The table lists defect formation energy, outward shift of the neighbours and maximum shift of a host atom for 9 silicon vacancies. All values are calculated with PBE in VASP.

```
crystal   crystal structure                                                     defect  defect formation energy (eV)  mean outward shift of neighbours (Å)  max. shift of a host atom (Å)
Si4SnC5                P3m1                 Si vacancy (site 4 of 4), cell of 29 atoms                          7.27                                   0.3                           0.29
Si3GeO8                P2/m                 Si vacancy (site 2 of 2), cell of 47 atoms                         13.53                                   0.1                           0.18
FeNiSi4                R-3m                 Si vacancy (4-fold site), cell of 23 atoms                          2.08                                   0.0                           0.14
Nb5Si3             P6_3/mcm                               Si vacancy, cell of 31 atoms                          2.19                                   0.0                           0.27
NbSi2                P6_222                               Si vacancy, cell of 26 atoms                          2.56                                   0.0                           0.10
WSiGe                    Pm  Si vacancy (next to 4 Ge, 1 Si and 5 W), cell of 23 atoms                          1.82                                   0.0                           0.20
Ca3LaSi8              P-4m2                 Si vacancy (site 1 of 4), cell of 23 atoms                          0.64                                  -0.1                           0.16
Si5Sn3                P-43m                Si vacancy (next to 4 Si), cell of 31 atoms                          3.67                                  -0.5                           0.53
Si4GePb                P3m1                 Si vacancy (site 2 of 4), cell of 23 atoms                         -0.03                                  -0.6                           2.15
```

Of all entries, the Si vacancy in Si3GeO8 has the highest defect formation energy and the Si vacancy in Si4GePb the lowest defect formation energy, with 13.53 eV and -0.03 eV. Where defect formation energy is higher, outward shift of the neighbours is mostly larger as well. For the Si vacancy in Si5Sn3 the defect formation energy is higher than for the Si vacancy in WSiGe (3.67 eV, 1.82 eV), but the outward shift of the neighbours is smaller (-0.5 Å, 0.0 Å).